Point defects in crystals that contain zirconium: density of states near the Fermi level and defect formation energy

Below are the density of states near the Fermi level and defect formation energy of 11 point defects in crystals that contain zirconium. They were calculated with PBEsol. The program was GPAW.

```json
[
  {"crystal": "ZrHf2CN2", "crystal structure": "P3m1", "defect": "Hf-on-Zr antisite, cell of 24 atoms", "DOS within 0.4 eV of the Fermi level (states/eV per atom)": 0.28, "defect formation energy (eV)": 0.02},
  {"crystal": "Zr2Fe", "crystal structure": "I4/mcm", "defect": "Fe interstitial, cell of 25 atoms", "DOS within 0.4 eV of the Fermi level (states/eV per atom)": 1.04, "defect formation energy (eV)": 0.76},
  {"crystal": "ZrTaC2", "crystal structure": "Pmm2", "defect": "C vacancy (site 3 of 6), cell of 23 atoms", "DOS within 0.4 eV of the Fermi level (states/eV per atom)": 0.28, "defect formation energy (eV)": 0.87},
  {"crystal": "ZrPtGe2", "crystal structure": "Pmn2_1", "defect": "Zr interstitial, cell of 33 atoms", "DOS within 0.4 eV of the Fermi level (states/eV per atom)": 0.43, "defect formation energy (eV)": 1.06},
  {"crystal": "ScZrCo4", "crystal structure": "F-43m", "defect": "Sc-on-Co antisite, cell of 24 atoms", "DOS within 0.4 eV of the Fermi level (states/eV per atom)": 1.20, "defect formation energy (eV)": 1.63},
  {"crystal": "ZrCu4Ag", "crystal structure": "F-43m", "defect": "Zr-on-Cu antisite, cell of 24 atoms", "DOS within 0.4 eV of the Fermi level (states/eV per atom)": 0.48, "defect formation energy (eV)": 1.67},
  {"crystal": "ZrCuSiAs", "crystal structure": "P4/nmm", "defect": "Si vacancy, cell of 31 atoms", "DOS within 0.4 eV of the Fermi level (states/eV per atom)": 0.22, "defect formation energy (eV)": 2.14},
  {"crystal": "Zr2Ti3", "crystal structure": "Cm", "defect": "Zr vacancy (next to 6 Ti and 6 Zr), cell of 29 atoms", "DOS within 0.4 eV of the Fermi level (states/eV per atom)": 1.35, "defect formation energy (eV)": 2.16},
  {"crystal": "ZrCuSiP", "crystal structure": "P4/nmm", "defect": "Si-on-Cu antisite, cell of 32 atoms", "DOS within 0.4 eV of the Fermi level (states/eV per atom)": 0.31, "defect formation energy (eV)": 2.24},
  {"crystal": "ZrTiSi4", "crystal structure": "Amm2", "defect": "Ti vacancy, cell of 29 atoms", "DOS within 0.4 eV of the Fermi level (states/eV per atom)": 0.25, "defect formation energy (eV)": 2.94},
  {"crystal": "Zr2InC", "crystal structure": "P6_3/mmc", "defect": "Zr interstitial, cell of 33 atoms", "DOS within 0.4 eV of the Fermi level (states/eV per atom)": 0.42, "defect formation energy (eV)": 3.72}
]
```

In this table, the defect formation energy and the density of states near the Fermi level show no clear relation. Compare the Si vacancy in ZrCuSiAs with the Zr vacancy in Zr2Ti3. Their defect formation energy is close, at 2.14 eV and 2.16 eV. Their density of states near the Fermi level is clearly different, at 0.22 states/eV per atom and 1.35 states/eV per atom. Of the crystals in the table, 3 contain silicon. For these, the density of states near the Fermi level averages 0.26 states/eV per atom. For the rest, it averages 0.69 states/eV per atom. All defects here carry no charge. The energies refer to exchanging atoms with the pure elements.